### Films with (110) faces: mean nearest-neighbour distance and surface energy

The table below lists the mean nearest-neighbour distance and surface energy of 15 films with (110) faces, all calculated with PET-OMat-S in UPET.

| crystal | crystal structure | film | mean nearest-neighbour distance (Å) | surface energy (J/m²) |
|---|---|---|---|---|
| Ni(110) | fcc | 8.6 Å | 2.4091 | 2.45 |
| MgO(110) | rock salt | 7.4 Å | 2.0604 | 2.18 |
| Fe2NiPt(110) | Pmmm | 4.3 Å | 2.4704 | 1.85 |
| VRuSi(110) | half-Heusler | 6.0 Å | 2.4194 | 1.79 |
| Hf2NiRu(110) | P4/mmm | 8.9 Å | 2.6284 | 1.65 |
| TiZn2Ni2Au(110) | P4mm | 4.2 Å | 2.4918 | 1.33 |
| Al3CuRu(110) | I4mm | 6.6 Å | 2.5635 | 1.25 |
| CoN(110) | zinc blende | 6.0 Å | 1.7763 | 1.13 |
| ZnCu(110) | CsCl type | 12.4 Å | 2.5645 | 1.12 |
| Ni2SiGe(110) | Pmm2 | 4.6 Å | 2.3508 | 0.77 |
| LuSe(110) | rock salt | 4.0 Å | 2.7277 | 0.74 |
| NbN(110) | zinc blende | 6.7 Å | 2.0139 | 0.68 |
| InAs(110) | zinc blende | 4.3 Å | 2.6262 | 0.37 |
| LiCl(110) | rock salt | 10.7 Å | 2.4155 | 0.30 |
| Tl2WCl6(110) | Fm-3m | 7.1 Å | 2.5812 | 0.04 |

There is no obvious link between mean nearest-neighbour distance and surface energy among these crystals. For surface energy, the extremes are Ni(110) (2.45 J/m²), with the highest value, and Tl2WCl6(110) (0.04 J/m²), with the lowest value.